This entry holds the density and lattice parameter b of 11 crystals of space group Imma that contain copper, as calculated with PBEsol in the unnamed code.

```
crystal	density (g/cm³)	b (Å)
Y2Cu2SeSO2	6.097	5.411
TaCoCu	13.235	4.834
NbCoCu	9.347	4.844
TaAlCu	10.618	5.030
AlCuMo	7.761	4.976
TiCoCu	7.650	4.788
AlCuW	11.486	4.944
NiCuO4	4.857	5.714
YCu2	6.981	6.724
TiAlCu	5.394	5.066
BaCu2PbTe4	7.090	6.724
```

On the whole, the density falls as the lattice parameter b rises: where the lattice parameter b is larger, the density is mostly lower. The tendency does not hold for TaAlCu and TiCoCu. Although TaAlCu has the larger lattice parameter b, 5.030 Å compared with 4.788 Å, its density of 10.618 g/cm³ is higher than the 7.650 g/cm³ of TiCoCu. The mean density is 10.077 g/cm³ for the 3 crystals that contain cobalt and 7.535 g/cm³ for the rest.